Here are the longitudinal speed of sound and transverse speed of sound I got for 9 crystals that contain phosphorus. All values were calculated in UPET with PET-OMat-S.

```
crystal       structure  longitudinal speed of sound (km/s)  transverse speed of sound (km/s)
In4Sb2AsP         P-42m                               3.710                              2.05
In4BiSbP2          Pmm2                               3.510                              1.89
Cu2PI              R-3m                               3.669                              1.75
In2CdSnAs2P2       Fmm2                               4.187                              2.34
AlGa3In2P6           Cm                               5.581                              3.19
TaVP2O10             Cm                               4.933                              2.79
Si3P4            P6_3/m                               7.184                              3.69
MnRuP2           P2_1/m                               6.821                              3.86
GaInP2             P3m1                               5.161                              2.94
```

The lowest transverse speed of sound belonged to Cu2PI (1.75 km/s) and the highest transverse speed of sound to MnRuP2 (3.86 km/s). Crystals with a higher longitudinal speed of sound mostly had a higher transverse speed of sound as well. One exception was Cu2PI: its longitudinal speed of sound was higher than that of In4BiSbP2 (3.669 km/s against 3.510 km/s), yet its transverse speed of sound was lower (1.75 km/s against 1.89 km/s).